# A table of electron affinity and minimum direct gap for films with (001) faces

What follows is a table of 11 films with (001) faces with their electron affinity and minimum direct gap, each value calculated with HSE06@PBE in GPAW. For the structures, I took the ones previously relaxed with r2SCAN.

```
crystal      crystal structure              film  electron affinity (eV)  minimum direct gap (eV)
Ag4WO4(001)             I4/mmm             7.3 Å                   4.722                     0.74
PbSe(001)            rock salt             9.3 Å                   3.595                     1.19
SiGe2(001)                C2/c  12.9 Å, H-capped                   3.332                     1.47
PbS(001)             rock salt             8.9 Å                   3.339                     1.48
Li4PH(001)              I4_1/a             6.0 Å                   1.556                     2.33
AlAs(001)                 Pa-3             3.5 Å                   3.428                     2.90
BaO2(001)               I4/mmm            10.1 Å                   1.621                     4.11
AlN(001)             rock salt            10.1 Å                   1.157                     4.45
ZnF2(001)               rutile             7.8 Å                   3.494                     6.15
RbF(001)             rock salt            11.5 Å                   0.662                     6.84
NaBF4(001)                Cmcm            10.3 Å                   1.069                    10.32
```

The largest electron affinity belongs to Ag4WO4(001) and the smallest electron affinity belongs to RbF(001), with values of 4.722 eV and 0.662 eV. The electron affinity and the minimum direct gap broadly run against each other here, so that a larger electron affinity usually comes with a smaller minimum direct gap. ZnF2(001) and Li4PH(001) go against the trend. With an electron affinity of 3.494 eV, ZnF2(001) lies above Li4PH(001) at 1.556 eV, while its minimum direct gap is larger, at 6.15 eV against 2.33 eV.